Calculated distance to the site's neighbours and density of states near the Fermi level for point defects in crystals that contain copper

Calculated distance to the site's neighbours and density of states near the Fermi level of 17 point defects in crystals that contain copper (PBEsol, GPAW 26.7.0).

```
crystal       crystal structure                      defect  mean distance to neighbours (Å)  DOS within 0.4 eV of the Fermi level (states/eV per atom)
AlCu                        P-1                      20% Ag                           2.6599                                                       0.22
Ga2Cu                    P4/mmm                    6.25% Si                           2.6352                                                       0.27
Cu5AuSn2                   Amm2                      25% As                           2.7510                                                       0.28
CuTe                          –             12.5% Cl, sheet                           2.4518                                                       0.29
Cu                          fcc  Pb-doped, cell of 27 atoms                           2.6462                                                       0.31
CuAuSn2                    P3m1                    5.56% In                           2.7361                                                       0.32
Al4Cu                    I4/mmm  Si-doped, cell of 25 atoms                           2.8245                                                       0.33
CdCuGe                     Ima2  As-doped, cell of 24 atoms                           2.6212                                                       0.35
CuAu2Sn3               P6_3/mmc                    8.33% Ga                           2.8085                                                       0.35
Al7Cu                      C2/m  In-doped, cell of 24 atoms                           2.8849                                                       0.38
Al6Cu2Ru                   Cmmm                    4.17% Pb                           2.6340                                                       0.43
Ti2Al9Ni2Cu2               P3m1                      25% Co                           2.5963                                                       0.46
CuPt                       R-3m                    12.5% Ag                           2.7150                                                       0.49
TiAlCu2                 Heusler  Nb-doped, cell of 32 atoms                           2.6323                                                       0.50
La2CuSi3                  P-6m2  Ba-doped, cell of 24 atoms                           3.2679                                                       0.55
SrCu2As2                  P-3m1                     8.33% S                           2.4041                                                       0.62
Ta2Cu3                   I4/mmm  Zn-doped, cell of 25 atoms                           2.6814                                                       0.76
```

At 3.2679 Å, the distance to the site's neighbours of Ba-doped La2CuSi3 is the largest distance to the site's neighbours in the table. At 2.4041 Å, that of SrCu2As2 with 8.33% S is the smallest distance to the site's neighbours. Distance to the site's neighbours and density of states near the Fermi level show no clear relation in this table. Although CuPt with 12.5% Ag and Zn-doped Ta2Cu3 have almost equal distance to the site's neighbours (2.7150 Å, 2.6814 Å), the density of states near the Fermi level is 0.49 states/eV per atom for CuPt with 12.5% Ag and 0.76 states/eV per atom for Zn-doped Ta2Cu3.